## Calculated lattice parameter c and lattice parameter b of crystals of space group Imma that contain selenium

We calculated the lattice parameter c and lattice parameter b of 7 crystals of space group Imma that contain selenium with PBE, using CP2K 2026.2, and collected the results in the table.

| crystal | c (Å) | b (Å) |
|---|---|---|
| TiMoSe4 | 10.11 | 7.358 |
| KTeSeO6 | 10.27 | 7.396 |
| RbTeSeO6 | 10.31 | 7.425 |
| CsTeSeO6 | 10.38 | 7.474 |
| HfTiSe4 | 10.51 | 7.571 |
| ZrTiSe4 | 10.58 | 7.642 |
| TiSnSe4 | 10.98 | 7.964 |

The lattice parameter b ranges from 7.358 Å for TiMoSe4 up to 7.964 Å for TiSnSe4. The order by lattice parameter b and the order by lattice parameter c are identical, with no exception. A series in which one element moves down its group shows the lattice parameter b increasing at every step: KTeSeO6 7.396 Å, RbTeSeO6 7.425 Å, CsTeSeO6 7.474 Å.